For 9 films with (001) faces, we calculated net spin moment per atom, mean nearest-neighbour distance and work function with LDA, using VASP 6.6.1. The results are given in the following table.

\begin{tabular}{lrrrrr}
\hline
crystal & crystal structure & film & net moment per atom (μB) & mean nearest-neighbour distance (Å) & work function (eV) \\
\hline
Co3Cu2(001) & Immm & 6.1 Å & 1.0 & 2.326 & 4.637 \\
FeNi2Cu(001) & – & 8 Å, Fe at the surface & 0.9 & 2.359 & 4.578 \\
MnZnSe2(001) & – & 10 Å, Zn at the surface & 1.0 & 2.546 & 4.543 \\
MnNi2Cu(001) & – & 8 Å, Mn at the surface & 1.0 & 2.378 & 4.421 \\
MnSe(001) & – & 10 Å, Mn at the surface & 1.9 & 2.482 & 4.396 \\
GdLu2Sb3(001) & – & 9 Å, Lu at the surface & 1.2 & 2.978 & 4.342 \\
GdY2Sb3(001) & – & 9 Å, Y at the surface & 1.2 & 3.006 & 4.191 \\
Gd3Y2N5(001) & – & 12 Å, Y at the surface & 2.1 & 2.343 & 3.307 \\
GdN(001) & rock salt & 4.9 Å & 3.5 & 2.226 & 2.563 \\
\hline
\end{tabular}

When the crystals are compared pairwise, the one with the larger work function mostly has the smaller net spin moment per atom. Against this trend, MnSe(001) has a larger work function than GdY2Sb3(001) (4.396 eV versus 4.191 eV), and still the net spin moment per atom of MnSe(001) is larger: 1.9 μB against 1.2 μB. Among the entries, 3 contain copper. Their mean net spin moment per atom is 1.0 μB, compared with 1.8 μB for the rest. The net spin moment per atom ranges from 0.9 μB for FeNi2Cu(001) to 3.5 μB for GdN(001).